# Crystals of space group Pmm2 that contain carbon: volume per atom and formation energy

Listed below are 9 crystals of space group Pmm2 that contain carbon together with their volume per atom and formation energy, as calculated in VASP 6.6.1 at the rev-vdW-DF2 level. The mean atomic mass in the table is not a calculated result. It follows directly from the chemical formula.

```
crystal  mean atomic mass (u)  volume per atom (Å³)  formation energy (eV/atom)
GeSn3C4                    60                 15.72                       0.728
SiSnC2                     43                 14.87                       0.699
ZrSi3C4                    28                 13.65                       0.547
NbSiSnC                    63                 16.96                       0.478
TiSi3C4                    23                 12.36                       0.450
TiSiSnC                    52                 17.37                       0.409
SiSnPbC                    92                 22.68                       0.383
HfSiSnC                    84                 18.25                       0.382
ZnGeCS                     46                 15.80                       0.079
```

The largest volume per atom in the table belongs to SiSnPbC, at 22.68 Å³, and the smallest to TiSi3C4, at 12.36 Å³. The volume per atom and the mean atomic mass tend to rise together: a larger volume per atom mostly goes with a higher mean atomic mass. One case running against this is TiSiSnC, whose volume per atom (17.37 Å³) exceeds that of GeSn3C4 (15.72 Å³) while its mean atomic mass (52 u) is lower than that of GeSn3C4 (60 u). Averaged over the 6 crystals that contain tin, the volume per atom is 17.64 Å³. For the remaining crystals it is 13.94 Å³.